A table of crystals of space group P4/mmm and their formation energy, net spin moment per atom and volume per atom

Below are calculated formation energy, net spin moment per atom and volume per atom for 11 crystals of space group P4/mmm. The calculations used PBE and ran in VASP.

| crystal | formation energy (eV/atom) | net moment per atom (μB) | volume per atom (Å³) |
|---|---|---|---|
| Al3Ni9C | -0.37 | 0.0 | 11.14 |
| CaCrO2 | -2.25 | 0.0 | 12.18 |
| Ti2MnRu | -0.52 | 0.1 | 13.94 |
| LiLaRu2O6 | -1.65 | 0.1 | 12.08 |
| Al2FeBi3O9 | -1.68 | 0.2 | 11.07 |
| Y4Mn3Ga16 | -0.42 | 0.3 | 18.22 |
| Ba2MnCoO5 | -1.96 | 0.7 | 14.04 |
| CoPt2Rh | -0.04 | 0.7 | 14.22 |
| Fe2CoRhN | 0.02 | 1.4 | 11.25 |
| Mn3Fe2Ni5 | 0.00 | 2.0 | 12.10 |
| Fe6CoNi | -0.01 | 2.2 | 11.58 |

The formation energy and the volume per atom vary here without a clear connection. 4 crystals in the table contain manganese. Their mean volume per atom is 14.57 Å³. For the rest, it is 11.93 Å³.